Calculated formation energy, lattice parameter c and mean nearest-neighbour distance for crystals of space group P6/mmm that contain hydrogen

We calculated the formation energy, lattice parameter c and mean nearest-neighbour distance of 7 crystals of space group P6/mmm that contain hydrogen with r2SCAN, using the unnamed plane-wave code. The table collects the results.

| crystal | formation energy (eV/atom) | c (Å) | mean nearest-neighbour distance (Å) |
|---|---|---|---|
| ThNi2H2 | −0.390 | 3.50 | 1.8981 |
| ThCo2H2 | −0.157 | 3.67 | 1.9486 |
| ThPd2H2 | −0.559 | 3.61 | 1.9805 |
| ThFe2H2 | −0.076 | 3.86 | 2.0375 |
| ThV2H2 | 0.045 | 3.89 | 2.0587 |
| ThCu2H2 | −0.282 | 3.94 | 2.0660 |
| LaH2F | −1.805 | 4.65 | 2.3702 |

Crystals with a larger mean nearest-neighbour distance mostly have a larger lattice parameter c too. Compare ThPd2H2 and ThCo2H2. The mean nearest-neighbour distance of ThPd2H2 is larger, 1.9805 Å against 1.9486 Å, but its lattice parameter c is smaller: 3.61 Å against 3.67 Å. The lattice parameter c ranges from 3.50 Å for ThNi2H2 up to 4.65 Å for LaH2F.